For 14 crystals of space group I-4, minimum direct gap, birefringence and mean nearest-neighbour distance were computed with PBEsol, using VASP 6.6.1, and are collected below. The mean atomic mass follows from the formula alone and is not an output of the runs.

| crystal | minimum direct gap (eV) | mean atomic mass (u) | birefringence, extraordinary less ordinary index | mean nearest-neighbour distance (Å) |
|---|---|---|---|---|
| YV2AlO8 | 2.06 | 28.81 | −0.1436 | 1.80 |
| YPS4 | 2.10 | 41.35 | −0.2234 | 2.17 |
| Li2CuPS4 | 2.10 | 29.58 | 0.1496 | 2.18 |
| AlGaS5 | 2.15 | 36.71 | −0.6690 | 2.31 |
| MgAlGaSe4 | 2.22 | 62.41 | 0.0601 | 2.43 |
| ZnAlGaS4 | 2.85 | 41.48 | 0.0253 | 2.28 |
| CaAl2Se4 | 2.91 | 58.56 | −0.1131 | 2.47 |
| LiGePO4 | 3.01 | 24.93 | 0.0075 | 1.71 |
| BaSrTiSnO6 | 3.07 | 48.75 | 0.0066 | 2.13 |
| HfSi5N8 | 3.42 | 30.78 | 0.0232 | 1.76 |
| BaW2PbO8 | 3.82 | 70.02 | −0.0324 | 1.94 |
| AlAsO4 | 4.38 | 27.65 | 0.0096 | 1.71 |
| Hf2SiGeO8 | 4.65 | 48.81 | −0.0402 | 1.79 |
| SiGeO4 | 4.80 | 27.45 | 0.0117 | 1.65 |

Looking down the birefringence column, the values run from -0.6690 for AlGaS5 to 0.1496 for Li2CuPS4. Plotted against each other, minimum direct gap and birefringence scatter without a clear trend in this set.